### Calculated defect formation energy, outward shift of the neighbours, density of states near the Fermi level and maximum shift of a host atom for point defects in crystals that contain germanium

Listed below are defect formation energy, outward shift of the neighbours, density of states near the Fermi level and maximum shift of a host atom of 8 point defects in crystals that contain germanium. All values were calculated with PBE using the unnamed code.

| crystal | crystal structure | defect | defect formation energy (eV) | mean outward shift of neighbours (Å) | DOS within 0.4 eV of the Fermi level (states/eV per atom) | max. shift of a host atom (Å) |
|---|---|---|---|---|---|---|
| Si2GeSnC2 | P3m1 | Sn vacancy, cell of 23 atoms | 3.585 | 0.0 | 0.25 | 0.506 |
| SnGeSiC | R3m | Si vacancy, cell of 27 atoms | 2.376 | 0.0 | 0.19 | 0.440 |
| Ge11C | P3m1 | Ge vacancy (site 11 of 11), cell of 35 atoms | 2.009 | -0.5 | 0.23 | 0.472 |
| Ni2SiGe | Pmm2 | Si vacancy, cell of 31 atoms | 1.821 | 0.0 | 0.51 | 0.152 |
| SiGe5Sn2 | R3m | Si vacancy, cell of 31 atoms | 1.270 | -0.5 | 0.24 | 1.926 |
| Na2Au2GePb | Cm | Na vacancy (site 2 of 2), cell of 23 atoms | 1.245 | 0.0 | 0.33 | 0.150 |
| Ti3WSi3Ge | Pm | Ge-on-W antisite, cell of 32 atoms | 0.999 | 0.0 | 0.57 | 0.298 |
| Ta3Ge | Pm-3n | Ge-on-Ta antisite, cell of 32 atoms | 0.689 | 0.0 | 0.71 | 0.133 |

The density of states near the Fermi level is highest for the Ge-on-Ta antisite in Ta3Ge and lowest for the Si vacancy in SnGeSiC. A higher density of states near the Fermi level tends to go with a lower defect formation energy, with some exceptions. An exception is the Sn vacancy in Si2GeSnC2. Its density of states near the Fermi level, 0.25 states/eV per atom, is higher than that of the Ge vacancy in Ge11C, 0.23 states/eV per atom, but its defect formation energy, 3.585 eV, is higher than the 2.009 eV of the Ge vacancy in Ge11C. The density of states near the Fermi level averages 0.22 states/eV per atom among the 3 crystals that contain carbon and 0.47 states/eV per atom among the rest. Energies are given for neutral defects, with the pure elements as the source and sink of atoms.